For 21 crystals that contain tin, density and mean nearest-neighbour distance were calculated with PET-OMAD-S in UPET and are tabulated below. Mean atomic masses come directly from the formulas, not from the calculations.

| crystal | mean atomic mass (u) | density (g/cm³) | mean nearest-neighbour distance (Å) |
|---|---|---|---|
| Hg3Sn (C2/m) | 180.1 | 12.112 | 2.8818 |
| In2AgAu4Sn (Pmm2) | 155.5 | 13.054 | 2.7871 |
| IrSn (NiAs type) | 155.5 | 13.478 | 2.6882 |
| Hf4Ni4GeSn3 (P-43m) | 114.8 | 10.685 | 2.5739 |
| GeSnTe2 (Pm) | 111.6 | 6.404 | 2.8958 |
| CdCu2SnTe4 (I-4) | 108.6 | 6.098 | 2.6160 |
| CuAg5Sn2 (Pmm2) | 105.0 | 10.018 | 2.8604 |
| NiAgSn2 (P-3m1) | 101.0 | 8.681 | 2.6209 |
| BaAg2SnSe4 (I222) | 98.5 | 6.012 | 2.6515 |
| AlSn3 (P4/mmm) | 95.8 | 6.663 | 3.1105 |
| SiSn2 (Imm2) | 88.5 | 5.019 | 2.6297 |
| SnPb3O8 (Immm) | 72.4 | 8.746 | 2.1133 |
| NbSnPb2O6 (P4/mmm) | 72.2 | 8.889 | 2.1878 |
| WSnS5 (I4mm) | 66.1 | 3.732 | 2.3152 |
| BaSnO3 (cubic perovskite) | 60.8 | 7.189 | 2.2338 |
| HfSnO4 (R-3m) | 60.2 | 9.270 | 2.1769 |
| Ti4CdSnC2 (P-6m2) | 55.8 | 6.372 | 2.3256 |
| Si2Ge2SnC (Cm) | 55.4 | 4.942 | 2.1311 |
| ZrTiSn2O6 (P4/mmm) | 47.3 | 6.036 | 2.1250 |
| MgCdSn2O6 (Pmn2_1) | 47.0 | 6.730 | 2.0829 |
| Si2GeSnO8 (P3) | 31.3 | 2.906 | 1.6556 |

Values of mean nearest-neighbour distance run from 1.6556 Å (Si2GeSnO8) up to 3.1105 Å (AlSn3). Broadly, a crystal with a higher mean atomic mass also has a larger mean nearest-neighbour distance. Compared with AlSn3, Hf4Ni4GeSn3 has a higher mean atomic mass (114.8 u, 95.8 u) and still a smaller mean nearest-neighbour distance (2.5739 Å, 3.1105 Å).